Using VASP, I obtained the density and mean nearest-neighbour distance of 9 crystals of space group R-3m at the SCAN level. These calculated values are listed in the table. The mean atomic mass column requires no calculation, as it is determined by the formula of each crystal.

```json
[
  {"crystal": "AlCuO2", "density (g/cm³)": 5.170, "mean atomic mass (u)": 30.63, "mean nearest-neighbour distance (Å)": 1.87},
  {"crystal": "AlSb", "density (g/cm³)": 5.556, "mean atomic mass (u)": 74.37, "mean nearest-neighbour distance (Å)": 3.08},
  {"crystal": "Sb", "density (g/cm³)": 6.723, "mean atomic mass (u)": 121.76, "mean nearest-neighbour distance (Å)": 2.95},
  {"crystal": "Mg6Sb3As", "density (g/cm³)": 3.567, "mean atomic mass (u)": 58.60, "mean nearest-neighbour distance (Å)": 2.73},
  {"crystal": "SnPbTe2", "density (g/cm³)": 7.285, "mean atomic mass (u)": 145.28, "mean nearest-neighbour distance (Å)": 3.20},
  {"crystal": "Hf3Ti4N7", "density (g/cm³)": 9.501, "mean atomic mass (u)": 58.93, "mean nearest-neighbour distance (Å)": 2.17},
  {"crystal": "MgHfN2", "density (g/cm³)": 8.695, "mean atomic mass (u)": 57.70, "mean nearest-neighbour distance (Å)": 2.21},
  {"crystal": "PbSnS2", "density (g/cm³)": 6.380, "mean atomic mass (u)": 97.51, "mean nearest-neighbour distance (Å)": 2.92},
  {"crystal": "Zr3Mo2N5", "density (g/cm³)": 7.947, "mean atomic mass (u)": 53.56, "mean nearest-neighbour distance (Å)": 2.23}
]
```

Of the crystals in the table, SnPbTe2 has the largest mean nearest-neighbour distance, 3.20 Å, and AlCuO2 has the smallest, 1.87 Å. The mean atomic mass and the mean nearest-neighbour distance broadly go together in this table. A higher mean atomic mass usually comes with a larger mean nearest-neighbour distance. This does not hold for Hf3Ti4N7 and Zr3Mo2N5. Although Hf3Ti4N7 has the higher mean atomic mass (58.93 u against 53.56 u), its mean nearest-neighbour distance (2.17 Å) is smaller than that of Zr3Mo2N5 (2.23 Å). I find a clear difference in mean nearest-neighbour distance between Mg6Sb3As and Hf3Ti4N7, 2.73 Å against 2.17 Å, even though their mean atomic masses are close at 58.60 u and 58.93 u.